## Table of volume per atom, maximum zone-centre phonon frequency without LO shift and formation energy for crystals of three elements

The table below lists the volume per atom, maximum zone-centre phonon frequency without LO shift and formation energy of 14 crystals of three elements, calculated with LDA in CP2K 2026.2. The mean atomic mass is derived from the formula alone and is included for reference.

```
crystal                     mean atomic mass (u)  volume per atom (Å³)  max. phonon at Γ, no LO shift (cm⁻¹)  formation energy (eV/atom)
In5TlBi6 (P-4m2)                           169.4                 28.90                                   122                       0.001
Pb7TeSe6 (C2/m)                            146.6                 27.74                                   143                      -0.488
ZnPbTe2 (P-4m2)                            131.9                 34.83                                   167                      -0.169
HgZnTe2 (P3m1)                             130.3                 30.52                                   181                      -0.257
MnPbI4 (R-3m)                              128.3                 34.72                                   180                      -0.834
AgInTe2 (P-42_1m)                          119.5                 27.60                                   151                      -0.103
Zn4Te3Se (P4mm)                             90.4                 24.90                                   237                      -0.330
In2Se2S (P-3m1)                             83.9                 23.78                                   225                      -0.534
TiSnSe4 (C2/m)                              80.4                 22.60                                   278                      -0.680
RbCaBr3 (cubic perovskite)                  73.1                 33.84                                   243                      -2.275
MoSnS4 (P-6m2)                              57.1                 18.76                                   433                      -0.540
LaYO3 (P3m1)                                55.2                 14.35                                   512                      -3.745
AlGaS3 (R32)                                38.6                 17.18                                   404                      -0.974
Al5As2P3 (I-4m2)                            37.8                 20.90                                   468                      -0.575
```

There is a broad tendency for a higher mean atomic mass to go with a larger volume per atom. The tendency does not hold for AgInTe2 and RbCaBr3. The mean atomic mass is 119.5 u for AgInTe2 and 73.1 u for RbCaBr3, while the volume per atom is 27.60 Å³ and 33.84 Å³ respectively, so the volume per atom of AgInTe2 is smaller. The 3 crystals that contain lead have a mean volume per atom of 32.43 Å³, compared with 23.94 Å³ for the rest. At 34.83 Å³, the volume per atom of ZnPbTe2 is the largest in the set. At the other end, LaYO3 has a volume per atom of 14.35 Å³.